### Table of calculated density of states near the Fermi level and net spin moment per atom: films with (110) faces

This memo collects calculated density of states near the Fermi level and net spin moment per atom for 19 films with (110) faces. The calculations were run with r2SCAN+rVV10 in VASP 6.6.1. Structural relaxation was done in advance with PBEsol, and these calculations start from the relaxed structures.

| crystal | crystal structure | film | DOS within 0.2 eV of the Fermi level (states/eV per atom) | net moment per atom (μB) |
|---|---|---|---|---|
| CrFeRh2(110) | Pmmm | 4.2 Å | 1.07 | 1.69 |
| TiNi2W(110) | P4/mmm | 7.5 Å | 0.97 | 0.19 |
| FeW3(110) | Fm-3m | 8.7 Å | 0.85 | 0.52 |
| MnRh(110) | CsCl type | 12.7 Å | 0.83 | 2.21 |
| MnAlFe2(110) | Heusler | 7.9 Å | 0.80 | 1.86 |
| FeNi(110) | P4/mmm | 8.7 Å | 0.75 | 1.78 |
| MnFeNi(110) | I4mm | 8.6 Å | 0.68 | 2.42 |
| MnCdCoSi(110) | P4mm | 5.8 Å | 0.62 | 1.06 |
| MnNi2Sb(110) | Heusler | 4.2 Å | 0.61 | 1.29 |
| ZrCo2Sn(110) | Heusler | 8.8 Å | 0.61 | 0.41 |
| FeCoB(110) | Fmmm | 7.1 Å | 0.60 | 1.23 |
| TiFeRu2(110) | – | 9 Å, Fe at the surface | 0.59 | 0.97 |
| Al3Co5Pt2(110) | – | 10 Å, Pt at the surface | 0.58 | 0.64 |
| AlCoCuW(110) | P4mm | 7.9 Å | 0.58 | 0.29 |
| MnNi2Sn(110) | Heusler | 8.4 Å | 0.57 | 1.15 |
| MnCo2Sb(110) | Heusler | 8.4 Å | 0.49 | 1.47 |
| CoNiSi2(110) | Pmm2 | 4.3 Å | 0.48 | 0.24 |
| VNi2RuSi4(110) | – | 8 Å, V at the surface | 0.38 | 0.23 |
| GdC2(110) | I4/mmm | 5.2 Å | 0.27 | 2.35 |

The largest net spin moment per atom in the table belongs to MnFeNi(110) (2.42 μB), and the smallest belongs to TiNi2W(110) (0.19 μB). No consistent pattern links the density of states near the Fermi level to the net spin moment per atom here. Splitting the table by whether the crystals contain tungsten gives 3 crystals with a mean net spin moment per atom of 0.33 μB, and a mean of 1.31 μB for the rest.